## Calculated ionisation energy and net spin moment per atom for films that contain oxygen

The following table gathers the ionisation energy and net spin moment per atom of 20 films that contain oxygen. All values come from calculations with PBE, carried out in VASP.

| crystal | crystal structure | film | ionisation energy (eV) | net moment per atom (μB) |
|---|---|---|---|---|
| Ba2MnO3(001) | C2/c | 19.0 Å | 2.160 | 0.833 |
| Ni2O3(0001) | R-3c | 8.8 Å | 5.260 | 0.394 |
| Li2CrO3(001) | C2/c | 7.0 Å | 3.875 | 0.333 |
| MnZnSO(11-20) | P3m1 | 3.6 Å | 4.100 | 1.250 |
| Sr2NiMoO6(100) | I4/m | 5.6 Å | 4.237 | 0.200 |
| TiNiO3(0001) | R-3 | 4.6 Å | 2.296 | 0.400 |
| FeSiO3(001) | C2/c | 5.0 Å | 5.251 | 0.800 |
| VCrO4(110) | Cmcm | 4.6 Å | 6.664 | 0.500 |
| BaMnO3(11-20) | P6_3/mmc | 5.8 Å | 4.137 | 0.600 |
| La2NiSnO6(010) | P2_1/c | 8.7 Å | 4.847 | 0.200 |
| CrAuO2(11-20) | R-3m | 9.1 Å | 4.394 | 0.750 |
| YCrO3(100) | Pnma | 11.2 Å | 4.064 | 0.600 |
| GdH3O3(0001) | P6_3/m | 5.4 Å | 5.399 | 1.000 |
| NbMnO4(100) | I-4m2 | 3.9 Å | 6.621 | 0.667 |
| NaGdO2(001) | I4_1/amd | 5.3 Å | 4.044 | 1.750 |
| TiTaO4(010) | Cmmm | 3.4 Å | 5.554 | 0.167 |
| CrO2(001) | P4_2/mnm | 4.4 Å | 6.423 | 0.444 |
| MgCoO2(100) | Pmn2_1 | 9.8 Å | 3.983 | 0.750 |
| V2Mn2O7(110) | C2/m | 5.1 Å | 6.029 | 0.909 |
| KGdSeO(11-20) | R3m | 3.8 Å | 4.686 | 1.750 |

The net spin moment per atom does not appear to follow the ionisation energy in any clear way across this table.